### Calculated elastic constant C11, elastic constant C13, band gap and elastic constant C44 of crystals that contain hydrogen

The table lists the elastic constant C11, elastic constant C13, band gap and elastic constant C44 of 9 crystals that contain hydrogen, calculated with rVV10 in the unnamed code.

| crystal | C11 (GPa) | C13 (GPa) | band gap (eV) | C44 (GPa) |
|---|---|---|---|---|
| Au5HCl4 (I4/mmm) | 21.2 | 28.9 | 0.000 | 13.88 |
| CuH12C4N20Cl2 (P4nc) | 35.5 | 14.1 | 0.738 | 8.53 |
| CuH12C4N20F2 (P4nc) | 67.8 | 18.6 | 0.935 | 17.53 |
| FeH2O2 (P-3m1) | 111.5 | 31.7 | 0.288 | 25.82 |
| BaAlSiH (P3m1) | 123.3 | 23.9 | 0.783 | 39.34 |
| SrAlSiH (P3m1) | 139.2 | 21.6 | 0.727 | 38.47 |
| CaAlSiH (P3m1) | 145.4 | 22.3 | 0.497 | 34.36 |
| MgH2O2 (P-3m1) | 160.6 | 15.8 | 4.173 | 26.83 |
| NiH2O2 (P-3m1) | 167.1 | 29.5 | 1.183 | 32.28 |

- Crystals with a higher elastic constant C11 mostly have a higher elastic constant C44 as well.
- MgH2O2 and BaAlSiH go against this: MgH2O2 has the higher elastic constant C11 (160.6 GPa against 123.3 GPa), yet its elastic constant C44 is lower (26.83 GPa against 39.34 GPa).
- The tendency also fails for NiH2O2 and SrAlSiH. Although NiH2O2 has the higher elastic constant C11 of the two (167.1 GPa, against 139.2 GPa for SrAlSiH), its elastic constant C44 is lower: 32.28 GPa as opposed to 38.47 GPa.
- Averaged over the 3 crystals that contain silicon, the elastic constant C44 is 37.39 GPa, against 20.81 GPa for the rest.

Calculations of this sort leave open whether all these crystals can be made. Some have so far existed only on paper.